Calculated volume per atom and density of crystals of space group P3m1 that contain arsenic

Using the unnamed code with PBEsol, the volume per atom and density were calculated for 10 crystals of space group P3m1 that contain arsenic, and the results are gathered in the table. The mean atomic mass is not a calculated result but follows directly from the chemical formula.

```json
[
  {"crystal": "AlB5As2P4", "volume per atom (Å³)": 13.5, "density (g/cm³)": 3.6, "mean atomic mass (u)": 29.56},
  {"crystal": "AlB2SbAs2", "volume per atom (Å³)": 18.1, "density (g/cm³)": 4.9, "mean atomic mass (u)": 53.37},
  {"crystal": "Ga3As2N", "volume per atom (Å³)": 18.7, "density (g/cm³)": 5.5, "mean atomic mass (u)": 62.17},
  {"crystal": "Ga3SbAsN", "volume per atom (Å³)": 20.5, "density (g/cm³)": 5.7, "mean atomic mass (u)": 69.98},
  {"crystal": "Al6AsP5", "volume per atom (Å³)": 20.8, "density (g/cm³)": 2.6, "mean atomic mass (u)": 32.64},
  {"crystal": "YInAsN", "volume per atom (Å³)": 22.3, "density (g/cm³)": 5.4, "mean atomic mass (u)": 73.16},
  {"crystal": "Zn4As2S", "volume per atom (Å³)": 22.6, "density (g/cm³)": 4.7, "mean atomic mass (u)": 63.35},
  {"crystal": "AlGa3In2As6", "volume per atom (Å³)": 24.5, "density (g/cm³)": 5.2, "mean atomic mass (u)": 76.28},
  {"crystal": "GaIn3As4", "volume per atom (Å³)": 26.8, "density (g/cm³)": 5.5, "mean atomic mass (u)": 89.23},
  {"crystal": "AlIn2SbAs2", "volume per atom (Å³)": 28.4, "density (g/cm³)": 5.1, "mean atomic mass (u)": 88.04}
]
```

- Broadly, crystals with a higher mean atomic mass also tend to have a larger volume per atom.
- Still, there are departures from the trend, such as Ga3As2N and Al6AsP5. Here Ga3As2N has the higher mean atomic mass, at 62.17 u against 32.64 u, while its volume per atom is smaller, at 18.7 Å³ against 20.8 Å³.
- Taken as a group, the 4 crystals that contain indium show a mean volume per atom of 25.5 Å³. For the remaining crystals the mean is 19.0 Å³.
- Of all entries, AlIn2SbAs2 shows the largest volume per atom, 28.4 Å³, and AlB5As2P4 the smallest, 13.5 Å³.